The minimum optical phonon frequency, maximum zone-centre phonon frequency without LO shift and volume per atom in this table were calculated for 10 crystals that contain aluminium with PET-OMat-S. The calculations were run in UPET.

| crystal | structure | min. optical phonon at Γ (cm⁻¹) | max. phonon at Γ, no LO shift (cm⁻¹) | volume per atom (Å³) |
|---|---|---|---|---|
| Ga3AlAs4 | Amm2 | 56.6 | 349 | 23.747 |
| AlGa4As5 | Cm | 67.3 | 348 | 23.765 |
| Al3As3N8 | Pm | 94.3 | 944 | 12.080 |
| YAl8Au4 | I4/mmm | −28.8 | 401 | 17.869 |
| Al3Pt2 | P-3m1 | 105.5 | 344 | 16.282 |
| Al2In2Sb3As | Imm2 | −112.3 | 219 | 26.004 |
| AlGa5SbN5 | P3m1 | 37.2 | 736 | 14.071 |
| Zn4AlGa7 | Amm2 | −29.4 | 219 | 18.904 |
| ZnAl4Pd | I422 | 79.9 | 300 | 16.260 |
| AlP | NiAs type | 164.8 | 396 | 16.168 |

As a rule, though with some exceptions, the crystals with the larger volumes per atom have the lower maximum zone-centre phonon frequencies without LO shift. Not every pair follows the pattern. For Ga3AlAs4 and ZnAl4Pd, the volumes per atom are 23.747 Å³ and 16.260 Å³, so Ga3AlAs4 has the larger volume per atom, yet the maximum zone-centre phonon frequencies without LO shift are 349 cm⁻¹ and 300 cm⁻¹, and the maximum zone-centre phonon frequency without LO shift of Ga3AlAs4 is the higher one.

In the table of phonon frequencies, a negative value stands for an imaginary frequency. It indicates that the structure is not stable in this form.